The table lists the minimum direct gaps of 9 crystals of two elements, calculated with PBEsol+D3 in PySCF. The crystal structures were relaxed beforehand with PBEsol, a different method from the one used for these values. Only the formula is needed for the mean atomic mass, so it does not depend on the calculations.

```
crystal     structure  minimum direct gap (eV)  mean atomic mass (u)
SnC       zinc blende                      1.8                  65.4
MgH2           rutile                      4.0                   8.8
GeO2           P3_221                      3.4                  34.9
SnC          wurtzite                      1.9                  65.4
Li2O     antifluorite                      5.3                  10.0
CuCl      zinc blende                      0.2                  49.5
Li2Se    antifluorite                      3.3                  31.0
SnC            P6_3mc                      1.8                  65.4
SiC       zinc blende                      4.5                  20.0
```

In most cases, a crystal with a larger minimum direct gap has a lower mean atomic mass. SnC (wurtzite) goes against this tendency. Its minimum direct gap is larger than that of CuCl (1.9 eV against 0.2 eV), yet its mean atomic mass, 65.4 u, is higher than the 49.5 u of CuCl. A mean minimum direct gap of 1.8 eV is found for the 3 crystals that contain tin, and one of 3.4 eV for the others.